Work function and density of states near the Fermi level for a set of films with (11-20) faces that contain titanium

The table lists the work function and density of states near the Fermi level of 12 films with (11-20) faces that contain titanium, as calculated with PBE in VASP. The crystal structures had previously been relaxed with PBEsol.

```
crystal         crystal structure                    film  work function (eV)  DOS within 0.2 eV of the Fermi level (states/eV per atom)
TiB2(11-20)                P6/mmm                  10.6 Å                 4.7                                                      0.453
TiNiSi4(11-20)               R-3m                   5.5 Å                 4.6                                                      0.586
Ti(11-20)                  P6/mmm                   6.8 Å                 4.4                                                      1.889
Ti2Sn(11-20)             P6_3/mmc                   9.4 Å                 4.3                                                      0.947
TiMnSb2(11-20)                  –  8 Å, Ti at the surface                 4.1                                                      0.822
TiTaC2(11-20)                R-3m                   9.3 Å                 4.0                                                      0.377
TiNbN2(11-20)               P-6m2                   8.7 Å                 3.9                                                      0.658
Ti2CN(11-20)                 R-3m                   9.0 Å                 3.6                                                      0.438
TiS(11-20)                WC type                  11.3 Å                 3.5                                                      0.809
TiNbAlC(11-20)              P-6m2                   7.6 Å                 3.4                                                      0.586
TiCu(11-20)               WC type                   7.9 Å                 3.2                                                      1.183
LiTiO2(11-20)                R-3m                   8.6 Å                 2.9                                                      0.364
```

Among the crystals listed, TiB2(11-20) has the largest work function, at 4.7 eV, and LiTiO2(11-20) the smallest, at 2.9 eV. Within this set, the work function gives no clear indication of the density of states near the Fermi level.